## Formation energy, mean nearest-neighbour distance and density of crystals that contain lanthanum

For 9 crystals that contain lanthanum, the formation energy, mean nearest-neighbour distance and density shown below come from calculations with MACE-MPA-0+D3(BJ), run in MACE. Mean atomic mass comes straight from the formula rather than from the calculations.

| crystal | formation energy (eV/atom) | mean atomic mass (u) | mean nearest-neighbour distance (Å) | density (g/cm³) |
|---|---|---|---|---|
| La3YAl4O12 (Im-3m) | -3.55 | 40 | 2.04 | 6.26 |
| La2ZnSnO6 (P4/mmm) | -2.60 | 56 | 2.14 | 7.14 |
| LaSc3S6 (Imm2) | -2.00 | 47 | 2.53 | 3.55 |
| LaLu5Sc2O12 (Cm) | -3.80 | 65 | 2.12 | 8.16 |
| LaTaO4 (C2/c) | -3.48 | 64 | 2.00 | 7.71 |
| CsLaZrHfO6 (Cm) | -3.39 | 64 | 2.20 | 7.23 |
| La3ReO8 (Cmcm) | -3.08 | 61 | 2.09 | 7.18 |
| LaLuS3 (P2_1/m) | -2.19 | 82 | 2.72 | 5.52 |
| La2SO2 (P-3m1) | -3.39 | 68 | 2.53 | 5.85 |

As a rule, the mean nearest-neighbour distance falls as the density rises in this table. CsLaZrHfO6 and La3YAl4O12 go against this tendency. CsLaZrHfO6 has the higher density (7.23 g/cm³ against 6.26 g/cm³), yet its mean nearest-neighbour distance is larger than that of La3YAl4O12: 2.20 Å compared with 2.04 Å. LaLuS3 tops the list for mean nearest-neighbour distance with 2.72 Å, while LaTaO4 comes last with 2.00 Å.